**Crystals that contain selenium: Fermi velocity and density of states near the Fermi level**

Below are the Fermi velocity and density of states near the Fermi level of 7 crystals that contain selenium. They were calculated with CP2K, using PBEsol. The crystal structures had been relaxed with PBE before these calculations.

```
crystal,mean Fermi velocity (×10⁵ m/s),DOS within 0.2 eV of the Fermi level (states/eV per atom)
MnCuSe2 (R-3m),7.13,0.262
HfSe2 (fluorite),5.74,0.278
CuBiSe2 (R3m),3.65,0.390
CuSbSe2 (R3m),3.94,0.463
ZnCuSeS (P3m1),3.98,0.469
TiWSe2 (P-3m1),3.89,0.729
TiMoSe2 (P-3m1),3.58,0.757
```

Fermi velocity and density of states near the Fermi level tended to move in opposite directions: where the Fermi velocity was higher, the density of states near the Fermi level was mostly lower. ZnCuSeS and CuBiSe2 did not follow this tendency. ZnCuSeS had the higher Fermi velocity of the two (3.98 ×10⁵ m/s against 3.65 ×10⁵ m/s), but its density of states near the Fermi level of 0.469 states/eV per atom was higher than the 0.390 states/eV per atom of CuBiSe2. Although CuSbSe2 and TiWSe2 were nearly matched in Fermi velocity (3.94 ×10⁵ m/s against 3.89 ×10⁵ m/s), the density of states near the Fermi level came out at 0.463 states/eV per atom for CuSbSe2 and 0.729 states/eV per atom for TiWSe2. Of the entries, 4 contain copper. Their mean density of states near the Fermi level was 0.396 states/eV per atom, compared with 0.588 states/eV per atom for the others.